**Calculated elastic constant C11, formation energy and band gap of crystals that contain calcium**

The table below gives calculated values of the elastic constant C11, formation energy and band gap for 11 crystals that contain calcium. All calculations used r2SCAN as implemented in VASP.

| crystal | structure | C11 (GPa) | formation energy (eV/atom) | band gap (eV) |
|---|---|---|---|---|
| CaCdPd2 | Heusler | 83.86 | -0.566 | 0.000 |
| CaPb3 | Cu3Au type | 60.53 | -0.409 | 0.000 |
| Ca3SnO | Pm-3m | 121.96 | -1.815 | 0.153 |
| Ca6SiGeO2 | P4/mmm | 142.31 | -1.694 | 0.211 |
| Ca3GeO | Pm-3m | 141.25 | -1.745 | 0.241 |
| CaGe2PbO6 | Fm-3m | 329.61 | -1.982 | 0.667 |
| Ca4Bi2O | I4/mmm | 102.63 | -1.739 | 1.200 |
| CaCu2S2 | I4/mmm | 165.02 | -1.003 | 1.366 |
| CaTiO3 | cubic perovskite | 369.54 | -3.426 | 2.334 |
| CaSnO3 | cubic perovskite | 342.06 | -2.394 | 2.538 |
| Ca2NbAlO6 | Fm-3m | 348.54 | -3.293 | 3.475 |

With few exceptions, the band gap is larger where the elastic constant C11 is higher. For Ca6SiGeO2 and Ca4Bi2O, the trend does not hold: the elastic constant C11 is 142.31 GPa for Ca6SiGeO2 and 102.63 GPa for Ca4Bi2O, whereas the band gap is 0.211 eV and 1.200 eV, respectively, so the band gap of Ca6SiGeO2 is smaller.

At 369.54 GPa, the elastic constant C11 of CaTiO3 is the highest in the table. That of CaPb3, 60.53 GPa, is the lowest. Averaged over the 8 crystals that contain oxygen, the elastic constant C11 is 237.24 GPa. The remaining ones average 103.14 GPa.